This brief collects calculated values of maximum gap near the Fermi level and maximum shift of a host atom for 16 point defects in crystals that contain tungsten. All calculations were done with PBEsol in GPAW.

```
crystal	crystal structure	defect	max. gap near the Fermi level (eV)	max. shift of a host atom (Å)
W3MoO12	P4mm	W vacancy (site 2 of 3), cell of 31 atoms	0.439	1.8
W2SnSe2S4	–	Sn-on-Se antisite (8-fold site), sheet, cell of 27 atoms	0.222	0.6
W3TeS5	–	W vacancy (next to 5 S and 1 Te), sheet, cell of 26 atoms	0.685	0.6
SrWO4	I4_1/a	W interstitial, cell of 25 atoms	2.026	0.5
WO2F2	–	F vacancy, sheet, cell of 19 atoms	1.420	0.4
ZnWO4	P2/c	W vacancy, cell of 23 atoms	2.373	0.4
WSe2	–	Se-on-W antisite, sheet, cell of 36 atoms	0.500	0.2
WMo2Se6	–	Se-on-Mo antisite (site 1 of 2), sheet, cell of 27 atoms	0.595	0.2
WO3	P6/mmm	O vacancy (site 2 of 2), cell of 23 atoms	0.795	0.1
WS2	–	S-on-W antisite, sheet, cell of 36 atoms	0.608	0.1
WSeS	–	W-on-S antisite, sheet, cell of 36 atoms	0.785	0.1
WTeSe	–	W vacancy, sheet, cell of 35 atoms	0.557	0.1
W3SeS5	–	S vacancy (site 5 of 5), sheet, cell of 26 atoms	1.223	0.1
W2MoS6	–	Mo vacancy, sheet, cell of 35 atoms	0.801	0.0
WMo2S6	–	W vacancy, sheet, cell of 35 atoms	0.820	0.0
WMoO6	P4cc	Mo-on-W antisite, cell of 32 atoms	0.647	0.0
```

Among these crystals, the W vacancy in ZnWO4 has the largest maximum gap near the Fermi level (2.373 eV) and the Sn-on-Se antisite in W2SnSe2S4 the smallest (0.222 eV). No clear trend links the maximum gap near the Fermi level to the maximum shift of a host atom in the data shown.